Here we gather the calculated mean nearest-neighbour distance, work function and surface energy of 11 films that contain titanium. Every value was obtained with PBE using CP2K.

```
crystal         crystal structure    film  mean nearest-neighbour distance (Å)  work function (eV)  surface energy (J/m²)
TiPtSi2(010)               Pmn2_1  11.3 Å                               2.5187               4.039                  1.496
TiNbSi2(100)                 Immm   5.4 Å                               2.5830               4.149                  1.948
TiMoN2(11-20)               P-6m2   4.3 Å                               1.9806               3.768                  2.145
TiVSi4(010)                  Amm2   3.5 Å                               2.4415               4.614                  2.040
TiSi2(010)                   Immm   8.5 Å                               2.6058               4.442                  1.798
LuTiN2(110)                P4/mmm   4.5 Å                               2.1125               1.910                  1.067
ZrTiN2(110)                P4/mmm  11.1 Å                               2.1697               2.495                  1.236
TiSe(001)                    Pnma   6.2 Å                               2.5671               4.087                  0.782
ZrTiNb2N4(010)               C2/m   7.8 Å                               2.0780               3.306                  2.504
HfTi2N3(001)                 Immm   4.6 Å                               2.1186               3.420                  2.786
TiNbSi4(110)                 F222   8.3 Å                               2.5160               4.308                  2.379
```

The table suggests that the work function follows the mean nearest-neighbour distance in the same direction, so that a larger mean nearest-neighbour distance generally goes along with a larger work function. A counterexample is provided by TiNbSi2(100), whose mean nearest-neighbour distance of 2.5830 Å is larger than the 2.4415 Å of TiVSi4(010), while its work function (4.149 eV) is nevertheless smaller than the 4.614 eV of TiVSi4(010). Likewise, ZrTiN2(110) has a larger mean nearest-neighbour distance than TiMoN2(11-20), at 2.1697 Å compared with 1.9806 Å, and yet the work function of ZrTiN2(110) (2.495 eV) is smaller than that of TiMoN2(11-20) (3.768 eV).